Crystals of space group Immm compared by lattice parameter b, lattice parameter a and minimum optical phonon frequency

The table covers 10 crystals of space group Immm. Each row gives lattice parameter b, lattice parameter a and minimum optical phonon frequency as calculated with MEAM, using LAMMPS 22 Jul 2025.

```
crystal   b (Å)  a (Å)  min. optical phonon at Γ (cm⁻¹)
Al6Co    3.8107  2.829                              103
Fe3Ni2   3.7011  2.496                              -49
Ni2Pd    3.6268  2.616                              158
FeCo4    3.6174  2.487                               92
Co3Cu2   3.6004  2.508                              108
Cu4Pt    3.5949  2.627                               81
Ni3Pd2   3.5701  2.634                              110
Ni6Pd    3.5424  2.552                               89
Co2Ni3   3.5414  2.490                              139
Co2Ni5   3.5362  2.490                              100
```

Sorting by minimum optical phonon frequency does not bring the lattice parameter a into any clear order in this set. Of all the crystals here, Ni2Pd comes out with the highest minimum optical phonon frequency (158 cm⁻¹), while Fe3Ni2 has the lowest (-49 cm⁻¹). A negative phonon frequency in this table stands for an imaginary frequency. It indicates that the structure does not remain stable in this form.